The following table contains the band gaps of 9 crystals that contain aluminium. None of the values are measured. They were obtained from calculations with MS2 in GPAW 26.7.0. Before these calculations, the structures had been relaxed with PBE. The mean atomic mass is derived from the composition given by the formula, not from any calculation.

| crystal | mean atomic mass (u) | band gap (eV) |
|---|---|---|
| AlGa2InP4 (Cm) | 50.6 | 1.50 |
| AlGa5As3P3 (Pm) | 57.8 | 1.46 |
| Al2Ga (Immm) | 41.2 | 0.00 |
| AlCuAsBr (I2_12_12_1) | 61.3 | 1.29 |
| RbLaAl2As2 (Pm) | 71.4 | 0.40 |
| AlGaInP3 (Cm) | 50.7 | 1.88 |
| AlIn3O6 (R3) | 46.7 | 1.77 |
| AlIn3P4 (P-43m) | 61.9 | 1.54 |
| AlFe3 (Fm-3m) | 48.6 | 0.00 |

The 4 crystals that contain indium have a mean band gap of 1.67 eV, compared with 0.63 eV for the others. In this table, the band gap and the mean atomic mass show no clear relation to each other.